This table reports calculated band gap and Poisson's ratio for 10 crystals that contain sulfur. The calculations were made with PBEsol in VASP 6.6.1.

```
crystal               band gap (eV)  Poisson's ratio
La4SeSO4 (C2/m)               2.628            0.286
Ga2TeS (R-3m)                 0.000            0.352
Cd4TeSeS2 (Cm)                0.380            0.368
Mg3HgSeS3 (P3m1)              1.192            0.368
Mg2HgTe2S (P3m1)              0.616            0.356
FeS2 (Pnnm)                   0.869            0.184
AlAgSeS (I2_12_12_1)          1.482            0.411
Ca4PdS6 (R-3c)                0.690            0.303
K5Na3S4 (P-43m)               2.285            0.342
PdAsS (P2_13)                 0.000            0.340
```

The Poisson's ratio is highest for AlAgSeS and lowest for FeS2, with values of 0.411 and 0.184. In this table, the band gap and the Poisson's ratio show no clear relation to each other.